# Crystals that contain potassium and their band gap and maximum atomic spin moment

Below are band gap and maximum atomic spin moment of 6 crystals that contain potassium, calculated with PBE using GPAW. Geometries come from a prior relaxation with PBEsol. The mean atomic mass is not a calculated result. It follows from the formula.

| crystal | structure | band gap (eV) | max. spin moment of an atom (μB) | mean atomic mass (u) |
|---|---|---|---|---|
| KCrSb2S7 | C2 | 0.52 | 2.564 | 51 |
| KFeTe2 | C2/c | 0.15 | 2.663 | 88 |
| KCrAs2S7 | C2 | 0.54 | 2.544 | 42 |
| K3MoF6 | Fm-3m | 1.47 | 2.454 | 33 |
| K3CoF6 | Fm-3m | 0.00 | 3.115 | 29 |
| KFeSe2 | C2/c | 0.37 | 2.693 | 63 |

On the whole, maximum atomic spin moment runs against band gap: where the band gap is larger, the maximum atomic spin moment tends to be smaller. Compare KFeSe2 with KFeTe2. KFeSe2 has the larger band gap, 0.37 eV against 0.15 eV, and still its maximum atomic spin moment of 2.693 μB is larger than the 2.663 μB of KFeTe2. Maximum atomic spin moment ranges from 2.454 μB for K3MoF6 up to 3.115 μB for K3CoF6.

PBE usually gives band gaps smaller than those measured.